Lattice parameter a and band gap of crystals with the rock-salt structure

Below are 7 crystals with the rock-salt structure with their lattice parameter a and band gap. All values were calculated with N12 using VASP.

| crystal | a (Å) | band gap (eV) |
|---|---|---|
| PbO | 5.20 | 0.00 |
| AlN | 4.00 | 4.97 |
| PbTe | 6.49 | 0.77 |
| CaO | 4.76 | 3.65 |
| PbSe | 6.14 | 0.39 |
| SrO | 5.13 | 3.37 |
| BaO | 5.50 | 2.15 |

Of all entries, AlN has the largest band gap, at 4.97 eV, and PbO the smallest, at 0.00 eV. Crystals with a larger band gap mostly have a smaller lattice parameter a. The tendency fails for PbTe and PbO. Although PbTe has the larger band gap (0.77 eV against 0.00 eV), its lattice parameter a is larger (6.49 Å against 5.20 Å).